For 8 films with (11-20) faces, the ionisation energy, electron affinity and band gap were calculated at the HSE06@PBE level in GPAW. The results are tabulated below. Structural relaxation had been done separately, with PBEsol.

| crystal | crystal structure | film | ionisation energy (eV) | electron affinity (eV) | band gap (eV) |
|---|---|---|---|---|---|
| BN(11-20) | wurtzite | 3.8 Å | 7.1 | 3.518 | 3.6 |
| SnPbSeS(11-20) | R3m | 8.4 Å | 4.7 | 3.337 | 1.4 |
| MgO(11-20) | wurtzite | 5.0 Å | 6.7 | 2.351 | 4.4 |
| BaZrS3(11-20) | P3m1 | 4.5 Å | 6.1 | 2.232 | 3.8 |
| LiAlO2(11-20) | R-3m | 7.0 Å | 6.9 | 2.034 | 4.9 |
| La2SO2(11-20) | P-3m1 | 6.0 Å | 4.7 | 1.300 | 3.4 |
| CaHfO2F2(11-20) | R3m | 7.4 Å | 6.9 | 1.131 | 5.8 |
| KLuF4(11-20) | R-3m | 7.7 Å | 9.9 | 1.045 | 8.8 |

The 3 crystals that contain sulfur had a mean ionisation energy of 5.2 eV, the others one of 7.5 eV. In most cases, the crystals with the larger band gap also showed the higher ionisation energy. MgO(11-20) and BN(11-20) went against this trend. MgO(11-20) had the larger band gap of the two (4.4 eV against 3.6 eV), yet its ionisation energy was lower: 6.7 eV against 7.1 eV.